The table lists the elastic constant C44, density and elastic constant C13 of 10 crystals that contain gallium. All values were calculated with MACE-MPA-0 in MACE.

| crystal | structure | C44 (GPa) | density (g/cm³) | C13 (GPa) |
|---|---|---|---|---|
| Lu2GaInO6 | P-3m1 | 52.32 | 7.688 | 72 |
| GaIn3As2N2 | P3m1 | 26.81 | 5.906 | 49 |
| Ga2B2Sb3P | R3m | 29.86 | 5.391 | 54 |
| ScAl2Ga5O12 | R3 | 81.84 | 5.367 | 117 |
| GaInBi2S6 | P-6m2 | 26.21 | 5.230 | 49 |
| GaCuBSe4 | I-4 | 26.35 | 5.185 | 29 |
| Al2GaIn4As7 | R3m | 20.26 | 4.878 | 33 |
| Ga5SbAs2P2 | R3m | 30.73 | 4.792 | 36 |
| Ti2GaCuS6 | R3 | 3.99 | 3.846 | 47 |
| Al3GaIn3P7 | R3m | 30.51 | 3.643 | 47 |

On the whole, the density and the elastic constant C13 rise together, though not in every case. GaCuBSe4 and Al3GaIn3P7 go against this. GaCuBSe4 has the higher density (5.185 g/cm³ against 3.643 g/cm³), yet its elastic constant C13 is lower (29 GPa against 47 GPa). By density, Lu2GaInO6 comes out on top with 7.688 g/cm³ and Al3GaIn3P7 at the bottom with 3.643 g/cm³.

Some of these crystals exist only on paper. Whether the others can all be made is not something these calculations show.